# Calculated basal-plane product of resistivity and mean free path and density of states near the Fermi level of crystals that contain phosphorus

For 13 crystals that contain phosphorus, the table gives the basal-plane product of resistivity and mean free path and density of states near the Fermi level as calculated with PBEsol in the unnamed code. The mean atomic mass requires no calculation of the crystal. It follows from the formula alone.

| crystal | structure | basal-plane product of resistivity and mean free path (×10⁻¹⁶ Ω m²) | mean atomic mass (u) | DOS within 0.2 eV of the Fermi level (states/eV per atom) |
|---|---|---|---|---|
| TaNbP2 | P4/mmm | 5.8 | 84.0 | 0.7 |
| NbP2 | P6/mmm | 6.1 | 51.6 | 0.7 |
| NbVPC | R3m | 9.3 | 46.7 | 0.6 |
| Hf2PC | R-3m | 10.1 | 100.0 | 0.3 |
| In2SbP | R-3m | 10.6 | 95.6 | 0.5 |
| WP | WC type | 11.9 | 107.4 | 0.4 |
| BaRh2P2 | I4/mmm | 12.7 | 81.0 | 0.6 |
| CdCuP | P6_3/mmc | 15.4 | 69.0 | 0.3 |
| YNi2P2 | I4/mmm | 17.0 | 53.6 | 0.3 |
| TaSiP | P4/nmm | 33.7 | 80.0 | 0.2 |
| Ga3PN2 | P3m1 | 54.6 | 44.7 | 0.1 |
| LiCd2P2 | I4/mmm | 60.4 | 58.7 | 0.4 |
| Nb2AsP | P-6m2 | 63.1 | 72.9 | 0.2 |

With 63.1 ×10⁻¹⁶ Ω m², Nb2AsP has the largest basal-plane product of resistivity and mean free path of all, while the basal-plane product of resistivity and mean free path of TaNbP2, 5.8 ×10⁻¹⁶ Ω m², is the smallest in the table. A higher density of states near the Fermi level is, for the most part, accompanied by a smaller basal-plane product of resistivity and mean free path. Compare BaRh2P2 and Hf2PC: the first has the higher density of states near the Fermi level, 0.6 states/eV per atom against 0.3 states/eV per atom, but its basal-plane product of resistivity and mean free path is larger, 12.7 ×10⁻¹⁶ Ω m² against 10.1 ×10⁻¹⁶ Ω m².